## Band gap, volume per atom and lattice parameter b in crystals of space group Pm, calculated values

We tabulate the band gap, volume per atom and lattice parameter b for 6 crystals of space group Pm. Every entry was calculated. The method is mBEEF, and the program is VASP.

| crystal | band gap (eV) | volume per atom (Å³) | b (Å) |
|---|---|---|---|
| MgCd2Te3 | 1.70 | 34.84 | 4.6190 |
| Cr2Pd3Pt5 | 0.00 | 14.46 | 3.8865 |
| Ca4ClF7 | 6.77 | 16.08 | 3.7844 |
| Mg4ClF7 | 5.36 | 13.63 | 3.1581 |
| Si2Ge3SnN8 | 2.70 | 12.27 | 3.0698 |
| Si5SnN8 | 3.50 | 11.24 | 2.9774 |

- The volume per atom ranges from 11.24 Å³ to 34.84 Å³. The low end is Si5SnN8. The high end is MgCd2Te3.
- The volume per atom mostly grows with the lattice parameter b. A few crystals may break this pattern.
- Cr2Pd3Pt5 and Ca4ClF7 go against this tendency. Cr2Pd3Pt5 has the larger lattice parameter b, 3.8865 Å against 3.7844 Å. Yet its volume per atom is smaller, 14.46 Å³ against 16.08 Å³.